Table of crystals that contain chromium with volume per atom and density

I computed volume per atom and density for 7 crystals that contain chromium with PBEsol, using VASP. The results are in the table. The mean atomic mass is not computed. I derived it from the formula.

```
crystal,structure,mean atomic mass (u),volume per atom (Å³),density (g/cm³)
Cr3Ru3P2,Pm,65,12.406,8.7
MnCrSbP,P3m1,65,15.628,6.9
YCr6Ge6,P6/mmm,64,13.908,7.7
TaCr3Si4,R3,56,12.820,7.3
CrS2,Pnnm,39,13.658,4.7
CrAs2O6,P-31m,33,10.151,5.4
NaLi3Cr2O8,C2/m,20,11.460,2.9
```

- Crystals with a higher mean atomic mass mostly have a higher density too.
- Compare MnCrSbP and YCr6Ge6. The mean atomic mass of MnCrSbP is higher (65 u against 64 u), but its density, 6.9 g/cm³, is lower than that of YCr6Ge6, 7.7 g/cm³.
- For MnCrSbP the volume per atom is 15.628 Å³, for YCr6Ge6 only 13.908 Å³. This outweighs the heavier atoms of MnCrSbP, so MnCrSbP ends up less dense, as density is mean atomic mass over volume per atom.
- Of all entries, Cr3Ru3P2 has the highest density (8.7 g/cm³) and NaLi3Cr2O8 the lowest (2.9 g/cm³).